Using the unnamed code at the PBEsol level, we obtain the band gap, lattice parameter b and mean nearest-neighbour distance for 8 crystals of space group C222 that contain oxygen. The table below summarizes them.

| crystal | band gap (eV) | b (Å) | mean nearest-neighbour distance (Å) |
|---|---|---|---|
| ZrHfNb2O8 | 0.00 | 10.153 | 2.041 |
| Si3Sn9O16 | 1.09 | 11.916 | 1.917 |
| LaScTa2O8 | 2.49 | 11.449 | 2.010 |
| Ge2SnO6 | 2.55 | 9.797 | 1.760 |
| TiSn3O8 | 2.61 | 10.261 | 2.000 |
| Hf2SnO6 | 3.67 | 10.635 | 1.934 |
| TiSi2O6 | 4.25 | 9.424 | 1.641 |
| Si2GeO6 | 4.58 | 9.043 | 1.629 |

The mean nearest-neighbour distance spans a range from 1.629 Å for Si2GeO6 to 2.041 Å for ZrHfNb2O8. Crystals with a larger mean nearest-neighbour distance mostly have a smaller band gap. One exception concerns TiSn3O8 and Si3Sn9O16: TiSn3O8 has the larger mean nearest-neighbour distance, 2.000 Å compared with 1.917 Å, but its band gap, 2.61 eV, is larger than the 1.09 eV of Si3Sn9O16. Likewise, Hf2SnO6 reaches a larger mean nearest-neighbour distance than Ge2SnO6 (1.934 Å versus 1.760 Å) and still has a larger band gap, with 3.67 eV against 2.55 eV.